Table of volume per atom, formation energy and density of states near the Fermi level for crystals of three elements

The table below lists the volume per atom, formation energy and density of states near the Fermi level of 15 crystals of three elements, as calculated with PBE in VASP.

| crystal | structure | volume per atom (Å³) | formation energy (eV/atom) | DOS within 0.2 eV of the Fermi level (states/eV per atom) |
|---|---|---|---|---|
| Ag6SeC | P-6m2 | 18.3 | 0.637 | 0.279 |
| In4BSb5 | R3m | 32.9 | 0.153 | 0.104 |
| CoNi2Ru | C2/m | 11.7 | 0.122 | 1.522 |
| Cr2PI | Amm2 | 19.9 | −0.004 | 0.673 |
| Cu2AgPt | R-3m | 14.5 | −0.025 | 0.373 |
| CoCuP | P-62m | 11.5 | −0.070 | 0.741 |
| Nb6AlIn | Pm-3 | 18.2 | −0.081 | 1.496 |
| AgSbSe2 | P4/mmm | 24.0 | −0.126 | 0.289 |
| MgSc2C2 | P-3m1 | 13.5 | −0.172 | 0.058 |
| LuGa5Co | P4/mmm | 17.0 | −0.432 | 0.302 |
| La2ZnRh | P4/mmm | 24.9 | −0.478 | 0.890 |
| Al2CuRu | Cmme | 13.5 | −0.493 | 0.491 |
| CaOsS3 | I4/mcm | 19.2 | −0.657 | 0.475 |
| TiCuS2 | P-3m1 | 15.4 | −0.892 | 0.648 |
| CaSbCl | Fmmm | 28.0 | −1.284 | 0.157 |

Of the crystals in the table, Ag6SeC had the highest formation energy, at 0.637 eV/atom, and CaSbCl the lowest, at −1.284 eV/atom. Within this table, the formation energy showed no consistent dependence on the volume per atom. A mean formation energy of 0.162 eV/atom was found for the 3 crystals that contain silver, against −0.357 eV/atom for the rest.